The table below lists the formation energy, minimum optical phonon frequency and electronic permittivity of 6 crystals of space group P4mm, as calculated with PBE in VASP.

```
crystal      formation energy (eV/atom)  min. optical phonon at Γ (cm⁻¹)  electronic relative permittivity
LiAg3Br2Cl2                       -0.74                           -137.3                             4.833
NaSn2BiO6                         -1.46                            -76.9                             4.755
SrSn2PbO6                         -1.77                            -78.4                             5.198
ZrSnPb2O6                         -1.95                            -63.3                             6.000
NaHf2BiO6                         -2.65                            -59.1                             4.785
SrHf2PbO6                         -2.97                            -66.1                             5.182
```

Crystals with a higher formation energy tended to have a lower minimum optical phonon frequency. Compared with SrSn2PbO6, NaSn2BiO6 had a higher formation energy, -1.46 eV/atom against -1.77 eV/atom, and yet a higher minimum optical phonon frequency, -76.9 cm⁻¹ against -78.4 cm⁻¹, contrary to the tendency. The formation energy ranged from -2.97 eV/atom for SrHf2PbO6 to -0.74 eV/atom for LiAg3Br2Cl2. In the table of phonon frequencies, a negative value stood for an imaginary frequency, which meant that the structure was not stable in this form.